### Hafnium-doped crystals: maximum gap near the Fermi level and maximum atomic spin moment

Calculations with r2SCAN in VASP supplied the maximum gap near the Fermi level and maximum atomic spin moment for the 8 hafnium-doped crystals listed here. Before these calculations, the structures were relaxed with a different method, PBEsol.

| crystal | crystal structure | defect | max. gap near the Fermi level (eV) | max. spin moment of an atom (μB) |
|---|---|---|---|---|
| YNbO4 | P2_1 | Hf-doped, cell of 24 atoms | 2.8 | 0.2 |
| LaYAl2O6 | R32 | Hf-doped, cell of 40 atoms | 4.8 | 0.5 |
| Na2TaNbO6 | R3 | Hf-doped, cell of 40 atoms | 4.6 | 0.1 |
| LaYNb2O8 | C2 | Hf-doped, cell of 24 atoms | 3.9 | 0.2 |
| Li2TaNbO6 | R3 | Hf-doped, cell of 40 atoms | 3.8 | 0.1 |
| KNbO3 | P4mm | Hf-doped, cell of 30 atoms | 2.3 | 0.1 |
| GaIn3Sb4 | P-43m | Hf-doped, cell of 32 atoms | 0.5 | 0.4 |
| NaLiTa2O6 | R3 | Hf-doped, cell of 40 atoms | 3.6 | 0.1 |

Within this set, maximum atomic spin moment and maximum gap near the Fermi level vary without an evident link. The largest maximum gap near the Fermi level in the table belongs to Hf-doped LaYAl2O6 (4.8 eV), the smallest to Hf-doped GaIn3Sb4 (0.5 eV).